# Table of formation energy and mean nearest-neighbour distance for crystals of space group C2/m

The table lists the formation energy and mean nearest-neighbour distance of 12 crystals of space group C2/m. All values come from calculations with PBEsol in Quantum ESPRESSO.

| crystal | formation energy (eV/atom) | mean nearest-neighbour distance (Å) |
|---|---|---|
| Sc2Ti2O7 | −3.378 | 1.87 |
| Hf3WO8 | −3.052 | 2.03 |
| Y2SiGeO7 | −3.004 | 1.79 |
| NbMoO4 | −2.259 | 1.97 |
| Cu2P2O7 | −1.637 | 1.60 |
| RbK5I6 | −1.631 | 3.48 |
| TiNbN2 | −1.595 | 2.11 |
| Ti2Ta4N3 | −1.245 | 2.11 |
| Ta2Nb5N7 | −1.197 | 2.16 |
| In2IBr | −0.668 | 3.11 |
| Co2Ni4Pt3 | −0.075 | 2.51 |
| HfTa2CrW2 | 0.103 | 2.70 |

As a rule, the formation energy is higher where the mean nearest-neighbour distance is larger, with some exceptions. Against the trend, the formation energy of Hf3WO8 is lower than that of Cu2P2O7, −3.052 eV/atom against −1.637 eV/atom, although its mean nearest-neighbour distance is larger, 2.03 Å against 1.60 Å. Among the crystals that contain oxygen, 5 in number, the formation energy averages −2.666 eV/atom. Among the rest it averages −0.901 eV/atom.